# Fermi velocity, density, mean nearest-neighbour distance and formation energy in a set of crystals that contain silver

Here we look at 6 crystals that contain silver. Their Fermi velocity, density, mean nearest-neighbour distance and formation energy were calculated with r2SCAN, using VASP 6.6.1, and are given in the table.

| crystal | mean Fermi velocity (×10⁵ m/s) | density (g/cm³) | mean nearest-neighbour distance (Å) | formation energy (eV/atom) |
|---|---|---|---|---|
| InAg (R-3m) | 12.06 | 8.89 | 2.974 | 0.016 |
| YAg (Cmcm) | 3.64 | 6.64 | 3.021 | -0.324 |
| Al2NiAg (Heusler) | 11.30 | 6.63 | 2.618 | -0.263 |
| Ag2PdSn (P3m1) | 7.24 | 9.83 | 2.782 | -0.011 |
| Cu2AgBi (F-43m) | 7.58 | 10.35 | 2.849 | 0.378 |
| Li2AgSn (F-43m) | 10.37 | 5.70 | 2.833 | -0.377 |

Most of the time, the crystals whose formation energy is higher are also the ones whose density is higher. InAg and Ag2PdSn depart from this pattern. The formation energy is higher for InAg (0.016 eV/atom) than for Ag2PdSn (-0.011 eV/atom), yet the density of InAg, at 8.89 g/cm³, is lower than the 9.83 g/cm³ found for Ag2PdSn. Of all the crystals in the table, Cu2AgBi has the highest formation energy (0.378 eV/atom) and Li2AgSn the lowest (-0.377 eV/atom).